**A table of maximum atomic spin moment, Fermi velocity and density of states near the Fermi level for crystals of space group R-3m**

The following table collects maximum atomic spin moment, Fermi velocity and density of states near the Fermi level for 8 crystals of space group R-3m. These are calculated values, obtained with PW91 using FLEUR MaX-R8.1. These calculations start from structures that had been relaxed with PBE, not with the method used for the values themselves. We should keep in mind that the mean atomic mass is taken from the formula. It is not a calculated result.

```
crystal  mean atomic mass (u)  max. spin moment of an atom (μB)  mean Fermi velocity (×10⁵ m/s)  DOS within 0.2 eV of the Fermi level (states/eV per atom)
Co3Pd                      71                              1.82                             2.9                                                      1.162
Co3Ir                      92                              1.79                             2.8                                                      1.344
Co3Cu                      60                              1.71                             3.0                                                      1.015
NaTiS2                     34                              0.50                             2.6                                                      0.554
FeNi                       57                              2.56                             3.4                                                      0.908
ZnCoO2                     39                              2.55                             1.2                                                      0.722
Co3Rh                      70                              1.82                             2.9                                                      1.245
FeCo                       57                              2.51                             2.9                                                      1.105
```

Of all the crystals listed, FeNi has the largest maximum atomic spin moment, at 2.56 μB. The smallest maximum atomic spin moment belongs to NaTiS2, at 0.50 μB. The Fermi velocity and the maximum atomic spin moment seem to vary independently of each other in this table.